For 21 films that contain silicon, the table gives the work function and density of states near the Fermi level as r2SCAN calculations in VASP 6.6.1 yield them. A prior relaxation with PBEsol supplies the crystal structures for these calculations.

\begin{tabular}{lrrrr}
\hline
crystal & crystal structure & film & work function (eV) & DOS within 0.2 eV of the Fermi level (states/eV per atom) \\
\hline
TiTaSi(001) & – & 7 Å, Ta at the surface & 4.652 & 1.049 \\
NbW2MoSi8(010) & Cmmm & 4.0 Å & 4.510 & 0.977 \\
YRu2Si2(100) & I4/mmm & 4.1 Å & 4.368 & 0.918 \\
ZrCo2Si2(100) & I4/mmm & 9.3 Å & 4.537 & 0.836 \\
NbSi2(0001) & P6\_222 & 6.6 Å & 4.085 & 0.812 \\
TiSi(001) & Pnma & 9.9 Å & 4.129 & 0.767 \\
TiAlSi(001) & – & 7 Å, Al at the surface & 4.501 & 0.759 \\
NbWMoSi6(100) & Fmm2 & 6.8 Å & 4.080 & 0.724 \\
HfNiSiGe(010) & P2\_1/m & 5.5 Å & 4.472 & 0.640 \\
PdPtSiGe(010) & P2\_1/m & 3.6 Å & 4.869 & 0.615 \\
Ti2Si3Ge(001) & P2/c & 8.6 Å & 3.825 & 0.610 \\
WMoSi4(110) & Cmme & 5.9 Å & 4.912 & 0.527 \\
Ti2PtIrSi4(100) & – & 8 Å, Pt at the surface & 4.469 & 0.525 \\
ZrTiSi2(010) & P2\_1/m & 7.4 Å & 3.695 & 0.516 \\
VW2Si6(001) & Immm & 14.3 Å & 4.909 & 0.448 \\
NiSi(001) & – & 8 Å, Ni at the surface & 4.416 & 0.425 \\
Sc2Pt3Si2(010) & – & 13 Å, Sc at the surface & 3.712 & 0.374 \\
MoSi2C3(010) & Imm2 & 9.6 Å & 5.252 & 0.322 \\
PdPtSi(100) & I-4m2 & 6.1 Å & 4.919 & 0.213 \\
TaSi3C4(11-20) & P3m1 & 7.8 Å & 4.245 & 0.150 \\
SiP2(001) & Pa-3 & 11.4 Å & 5.033 & 0.066 \\
\hline
\end{tabular}

Of all entries, TiTaSi(001) shows the highest density of states near the Fermi level (1.049 states/eV per atom), while SiP2(001) shows the lowest (0.066 states/eV per atom). The work function and the density of states near the Fermi level show no clear relation in this table. For PdPtSiGe(010) the work function is 4.869 eV and for PdPtSi(100) it is 4.919 eV, almost the same, but the density of states near the Fermi level reaches 0.615 states/eV per atom and 0.213 states/eV per atom respectively.